For 9 point defects in crystals that contain selenium I ran CHGNet 0.3.0+D3(BJ) calculations in the chgnet package. The table gives the resulting change in volume per atom and distance to the site's neighbours.

| crystal | crystal structure | defect | change in volume (%) | mean distance to neighbours (Å) |
|---|---|---|---|---|
| HfSnSe3S | P3m1 | N-doped, cell of 24 atoms | -2.6 | 2.1525 |
| Mo2TeSeS2 | P3m1 | P-doped, cell of 24 atoms | -1.6 | 2.4242 |
| WMoSe4 | P-6m2 | P-doped, cell of 24 atoms | -0.6 | 2.4446 |
| BaAgSeF | P4/nmm | Sr-doped, cell of 32 atoms | -1.5 | 2.4836 |
| GaIn3Se4 | P3m1 | P-doped, cell of 32 atoms | -0.5 | 2.4860 |
| ZrHfSe2S2 | P3m1 | P-doped, cell of 24 atoms | -0.2 | 2.5312 |
| RuPSe | P2_1/c | 12.5% Te | 2.6 | 2.5379 |
| Mo2SeS3 | Imm2 | In-doped, cell of 24 atoms | 3.1 | 2.6204 |
| Sb2TeSe2 | R3m | 14.3% Bi | -1.3 | 2.8695 |

A larger distance to the site's neighbours tends to go with a larger change in volume per atom, though not in every case. Sb2TeSe2 with 14.3% Bi and P-doped ZrHfSe2S2 go against this. Sb2TeSe2 with 14.3% Bi has the larger distance to the site's neighbours (2.8695 Å against 2.5312 Å), yet its change in volume per atom is smaller: -1.3 % against -0.2 %.